Films that contain niobium and their work function and mean nearest-neighbour distance

The numbers below are calculated, not measured. They give work function and mean nearest-neighbour distance for 9 films that contain niobium, from PBE runs in the unnamed code.

```
crystal           crystal structure                    film  work function (eV)  mean nearest-neighbour distance (Å)
TiNbRu2(110)                 P4/mmm                   8.6 Å                4.43                                 2.63
Nb3Re4Mo11(100)                   –  8 Å, Re at the surface                4.41                                 2.57
TaNbAsP(100)                   Imm2                   5.1 Å                4.60                                 2.49
TaNbP2(010)                    Imm2                   8.4 Å                4.73                                 2.47
YNbBe2Si2(11-20)              P-3m1                   7.5 Å                4.18                                 2.37
Nb3CN2(11-20)                 P-6m2                   7.5 Å                4.02                                 2.14
NbN(11-20)                  WC type                   4.4 Å                3.79                                 2.12
Ta2Nb3N5(11-20)                   –  8 Å, Ta at the surface                4.16                                 2.11
TaNbCN(11-20)                   R3m                   6.3 Å                3.87                                 2.09
```

Mean nearest-neighbour distance and work function tend to go together. Where the mean nearest-neighbour distance is larger, the work function is usually larger too. It doesn't hold for every pair. TiNbRu2(110) has a mean nearest-neighbour distance of 2.63 Å and TaNbP2(010) one of 2.47 Å. Still, the work function of TiNbRu2(110) (4.43 eV) is smaller than that of TaNbP2(010) (4.73 eV). Of all these crystals, TiNbRu2(110) has the largest mean nearest-neighbour distance and TaNbCN(11-20) the smallest. The values are 2.63 Å and 2.09 Å.